### Calculated densities of states near the Fermi level of crystals that contain tin

The following table gives calculated values for the densities of states near the Fermi level of 11 crystals that contain tin. The calculations were carried out in VASP with HSE06. The geometry of each crystal was fixed in advance by a relaxation with r2SCAN. Only the mean atomic mass is not a calculated quantity here, as it follows from the formula.

```
crystal	mean atomic mass (u)	DOS within 0.2 eV of the Fermi level (states/eV per atom)
SiSnAs2 (I-42d)	74.2	0.05
Cu5AgSn2 (Pmm2)	82.9	0.20
Ge3Sn (P3m1)	84.1	0.02
GeSn (P-6m2)	95.7	0.01
Ag5Sn (R32)	109.7	0.24
Ag3Sn (Pmmn)	110.6	0.20
AuSn4 (Ccce)	134.4	0.36
AuSn4 (I4_1/a)	134.4	0.44
SnPb (P-6m2)	163.0	0.08
Ta6InSn (Pm-3)	164.9	0.94
InW6Sn (Pm-3)	167.1	0.42
```

- There is a general tendency for the density of states near the Fermi level to be higher where the mean atomic mass is higher.
- The trend does not hold for SnPb and Ag5Sn. Although the mean atomic mass of SnPb is higher (163.0 u compared with 109.7 u), its density of states near the Fermi level of 0.08 states/eV per atom is lower than the 0.24 states/eV per atom of Ag5Sn.
- Although Ta6InSn and InW6Sn have almost equal mean atomic mass, 164.9 u and 167.1 u, their values of density of states near the Fermi level are clearly different, 0.94 states/eV per atom and 0.42 states/eV per atom.